The following table brings together 7 films with (0001) faces, with density of states near the Fermi level and work function for each, as calculated with PBE in the program GPAW with local orbitals.

| crystal | crystal structure | film | DOS within 0.2 eV of the Fermi level (states/eV per atom) | work function (eV) |
|---|---|---|---|---|
| NbW4(0001) | R-3m | 13.9 Å | 0.74 | 4.149 |
| HfSn2(0001) | P6_222 | 5.1 Å | 0.87 | 3.850 |
| Al3Cu2(0001) | P-3m1 | 20.2 Å | 0.31 | 4.322 |
| Mn3Sn(0001) | P6_3/mmc | 8.6 Å | 1.08 | 4.369 |
| WPb2(0001) | P6_222 | 10.1 Å | 0.91 | 4.137 |
| In(0001) | R-3m | 9.8 Å | 0.51 | 3.932 |
| Co(0001) | P6_3/mmc | 14.1 Å | 0.89 | 3.822 |

In this set of crystals, the density of states near the Fermi level does not appear to depend in any clear way on the work function. The largest work function in the table belongs to Mn3Sn(0001), at 4.369 eV, while Co(0001) sits at the other end with 3.822 eV.